**Elastic constant C44, static permittivity and shear modulus for crystals that contain tin, as calculated**

Here we collect 14 crystals that contain tin together with their elastic constant C44, static permittivity and shear modulus. Every value was calculated with PBEsol, using VASP.

| crystal | structure | C44 (GPa) | static relative permittivity | shear modulus (GPa) |
|---|---|---|---|---|
| Si5SnN8 | F-43m | 257.87 | 13.55 | 185.3 |
| Si3GeSn2N8 | R3m | 138.90 | 15.20 | 151.4 |
| Mg2SnO4 | spinel | 97.05 | 9.75 | 66.7 |
| ZnSnBi2O6 | R3 | 31.47 | 33.55 | 31.5 |
| Li8SnO6 | P6_3cm | 52.51 | 9.16 | 43.1 |
| ZnGeSn2O6 | R3 | 67.36 | 38.65 | 51.9 |
| Si2SnC3 | P3m1 | 112.98 | 11.49 | 133.9 |
| CaSnB2O6 | R-3 | 51.11 | 9.12 | 60.5 |
| SiSnC2 | R3m | 99.54 | 12.07 | 117.1 |
| MgTiZnSnO6 | R3 | 45.51 | 17.98 | 61.5 |
| Si3SnC4 | P3m1 | 119.66 | 11.34 | 145.6 |
| HfSiGeSnO8 | I-4m2 | 82.77 | 15.63 | 89.7 |
| TiSi2SnO8 | I-4m2 | 89.26 | 16.40 | 97.0 |
| ZnSnO3 | R-3 | 29.21 | 14.47 | 46.2 |

Of all the crystals in the table, ZnGeSn2O6 has the highest static permittivity, 38.65, and CaSnB2O6 the lowest, 9.12. We find no clear connection between the static permittivity and the elastic constant C44 of these crystals. If we take the 4 crystals that contain zinc, their static permittivity averages 26.16. For the rest of the table the average is 12.37.